Computed data for lead-doped crystals: density of states near the Fermi level and distance to the site's neighbours

We calculated the density of states near the Fermi level and distance to the site's neighbours of 9 lead-doped crystals with r2SCAN+rVV10 in the unnamed code. The table collects the results.

```
crystal     crystal structure                      defect  DOS within 0.4 eV of the Fermi level (states/eV per atom)  mean distance to neighbours (Å)
Li5Al4                   C2/m  Pb-doped, cell of 72 atoms                                                      0.143                            3.003
Al7Cu                    P2/m  Pb-doped, cell of 32 atoms                                                      0.369                            2.954
Zr2Hf2TiN5                R3m  Pb-doped, cell of 40 atoms                                                      0.305                            2.434
MoP                   WC type  Pb-doped, cell of 36 atoms                                                      0.414                            2.652
VO2                  P4_2/mnm  Pb-doped, cell of 24 atoms                                                      0.349                            2.147
TiSe2               CdI2 type  Pb-doped, cell of 27 atoms                                                      0.299                            2.781
TiAl                   P4/mmm  Pb-doped, cell of 32 atoms                                                      0.771                            2.918
Cr2WP3                  P-6m2  Pb-doped, cell of 24 atoms                                                      0.509                            2.610
MnAl12                   Im-3  Pb-doped, cell of 26 atoms                                                      0.293                            2.901
```

Across the table, the density of states near the Fermi level gives no clear indication of the distance to the site's neighbours. Crystals that contain aluminium (4 in the table) average 2.944 Å in distance to the site's neighbours, the others 2.525 Å. Of all entries, Pb-doped Li5Al4 has the largest distance to the site's neighbours and Pb-doped VO2 the smallest distance to the site's neighbours, with 3.003 Å and 2.147 Å.